Below are 6 crystals with the Heusler structure that contain silver with their elastic constant C44 and Fermi velocity. The values were calculated with r2SCAN, using the unnamed code.

\begin{tabular}{lrr}
\hline
crystal & C44 (GPa) & mean Fermi velocity (×10⁵ m/s) \\
\hline
Al2CoAg & 85 & 5.38 \\
Ni2AgSn & 77 & 6.67 \\
ZnCu2Ag & 65 & 12.90 \\
Zn2AgAu & 60 & 14.89 \\
Mg2ZnAg & 57 & 13.27 \\
ZnCd2Ag & 38 & 16.05 \\
\hline
\end{tabular}

There is a tendency for the Fermi velocity to be lower in crystals whose elastic constant C44 is higher. Not every pair follows the tendency. Zn2AgAu has a higher elastic constant C44 than Mg2ZnAg (60 GPa against 57 GPa), yet its Fermi velocity of 14.89 ×10⁵ m/s is higher than the 13.27 ×10⁵ m/s of Mg2ZnAg. The elastic constant C44 is highest for Al2CoAg (85 GPa) and lowest for ZnCd2Ag (38 GPa).